For this exercise we computed the minimum direct gaps of 8 crystals that contain aluminium with HSE03, using VASP, and collected the results in the following table. Before these calculations, all structures were relaxed with a different method, PBEsol. Unlike the other columns, the mean atomic mass was not calculated but simply follows from the formula of each crystal.

```
crystal     structure  mean atomic mass (u)  minimum direct gap (eV)
AlI3O9           P6_3                 42.44                     4.37
ScAlGaN3         P3m1                 30.61                     3.07
Ga3AlN4          R-3m                 36.52                     2.75
Al5As3P2           Cm                 42.16                     2.36
GaAlP2          P-4m2                 39.66                     2.16
Al2In3P5        I-4m2                 55.33                     1.88
Al2Ga5As6P        R3m                 63.08                     1.59
Al3BAs4          Amm2                 48.93                     0.99
```

The minimum direct gap is largest for AlI3O9, at 4.37 eV, and smallest for Al3BAs4, at 0.99 eV. Crystals with a larger minimum direct gap tend to have a lower mean atomic mass. Contrary to this tendency, AlI3O9 has a larger minimum direct gap than Ga3AlN4 (4.37 eV against 2.75 eV), while its mean atomic mass is higher (42.44 u against 36.52 u). If we split the table into the 3 crystals that contain arsenic and the remaining ones, the mean minimum direct gap is 1.65 eV for the first group and 2.85 eV for the second.